Formation energy, density of states near the Fermi level and mean nearest-neighbour distance across crystals of three elements

For 8 crystals of three elements, we calculated the formation energy, density of states near the Fermi level and mean nearest-neighbour distance with LAK in VASP, and the results are gathered in the table below. The mean atomic mass is simply worked out from the formula, so it is not a result of the calculations.

| crystal | structure | mean atomic mass (u) | formation energy (eV/atom) | DOS within 0.2 eV of the Fermi level (states/eV per atom) | mean nearest-neighbour distance (Å) |
|---|---|---|---|---|---|
| Ta2NbMo3 | P4/mmm | 123.8 | -0.16 | 0.768 | 2.829 |
| W2SiGe | Cmmm | 117.1 | 0.50 | 0.594 | 2.562 |
| HfWN2 | P-6m2 | 97.6 | -0.94 | 0.087 | 2.210 |
| LuRu2Si2 | I4/mmm | 86.7 | -0.90 | 0.468 | 2.529 |
| Ta3NbC4 | Cmmm | 85.5 | -0.67 | 0.309 | 2.240 |
| LaRu2Si2 | I4/mmm | 79.4 | -0.94 | 0.413 | 2.577 |
| TaMoN2 | P-3m1 | 76.2 | -0.66 | 0.418 | 2.221 |
| ZrTaN2 | P-6m2 | 75.0 | -1.45 | 0.373 | 2.246 |

Crystals with a higher density of states near the Fermi level mostly have a larger mean nearest-neighbour distance as well, although this is a tendency rather than a strict rule. Not every pair follows this. Although LuRu2Si2 has a higher density of states near the Fermi level than LaRu2Si2 (0.468 states/eV per atom against 0.413 states/eV per atom), its mean nearest-neighbour distance is smaller (2.529 Å against 2.577 Å). The highest density of states near the Fermi level in the table belongs to Ta2NbMo3 (0.768 states/eV per atom). The lowest density of states near the Fermi level belongs to HfWN2 (0.087 states/eV per atom). The 3 crystals that contain nitrogen have a mean density of states near the Fermi level of 0.293 states/eV per atom, while the others have a mean of 0.510 states/eV per atom.